The table below lists the maximum zone-centre phonon frequency without LO shift, mean nearest-neighbour distance and minimum optical phonon frequency of 9 crystals with the cubic perovskite structure, all calculated with r2SCAN in VASP 6.6.1.

```
crystal  max. phonon at Γ, no LO shift (cm⁻¹)  mean nearest-neighbour distance (Å)  min. optical phonon at Γ (cm⁻¹)
ScTiO3                                  716.2                                 2.07                             -196
CsGeCl3                                 119.8                                 2.85                             -151
CaTiO3                                  599.8                                 2.09                             -106
CaTlF3                                  439.6                                 2.41                              -52
KCdI3                                   114.9                                 3.22                              -34
CsPbCl3                                 128.3                                 3.06                               14
CsHgCl3                                 216.3                                 2.89                               37
RbCaF3                                  431.5                                 2.41                               66
KCuH3                                  1042.1                                 2.00                              194
```

No crystal in the table has a mean nearest-neighbour distance above that of KCdI3, which comes to 3.22 Å, and none falls below that of KCuH3, at 2.00 Å. Where the maximum zone-centre phonon frequency without LO shift is higher, the mean nearest-neighbour distance is usually smaller. One pair that breaks the pattern is CsPbCl3 and CsGeCl3. Although CsPbCl3 has a higher maximum zone-centre phonon frequency without LO shift (128.3 cm⁻¹, compared with 119.8 cm⁻¹ for CsGeCl3), its mean nearest-neighbour distance is larger (3.06 Å, compared with 2.85 Å). A negative entry among the phonon frequencies below should be read as an imaginary frequency. Its presence means that this form of the structure is not stable.